Below you'll find 12 crystals of the NiAs type with their density, lattice parameter c and density of states near the Fermi level. These are calculated values. The method was PBEsol, run in Quantum ESPRESSO. Unlike the other columns, the mean atomic mass is fixed by the formula.

| crystal | mean atomic mass (u) | density (g/cm³) | c (Å) | DOS within 0.2 eV of the Fermi level (states/eV per atom) |
|---|---|---|---|---|
| PtPb | 201.14 | 15.3 | 5.47 | 0.48 |
| PtSn | 156.90 | 13.0 | 5.44 | 0.36 |
| RhBi | 155.94 | 12.5 | 5.64 | 0.62 |
| PtGe | 133.86 | 13.2 | 5.36 | 0.44 |
| NiBi | 133.84 | 11.7 | 5.17 | 0.63 |
| MoAs | 85.44 | 9.0 | 6.71 | 0.51 |
| LaP | 84.94 | 5.1 | 7.34 | 0.14 |
| NbS | 62.48 | 6.9 | 6.60 | 0.65 |
| AlAs | 50.95 | 4.7 | 5.95 | 0.20 |
| BAs | 42.87 | 5.8 | 5.42 | 0.32 |
| MnN | 34.47 | 7.2 | 4.89 | 0.92 |
| SiC | 20.05 | 4.0 | 4.73 | 0.11 |

The density of PtPb is the highest here, 15.3 g/cm³. The density of SiC is the lowest, 4.0 g/cm³. Crystals with a higher density mostly have a higher mean atomic mass as well. It is a tendency, not a strict rule.

Compare MnN with LaP. MnN has the higher density of the two, 7.2 g/cm³ against 5.1 g/cm³. Its mean atomic mass is still lower, 34.47 u against 84.94 u. LaP has the heavier atoms, yet it is the less dense of the two. Its atoms take up more room. The volume per atom is 27.5 Å³ for LaP and 8.0 Å³ for MnN. Density is mean atomic mass over volume per atom, so the larger volume decides it. Split the table by whether the crystals contain platinum. The 3 that do average 13.8 g/cm³ in density, the others 7.4 g/cm³.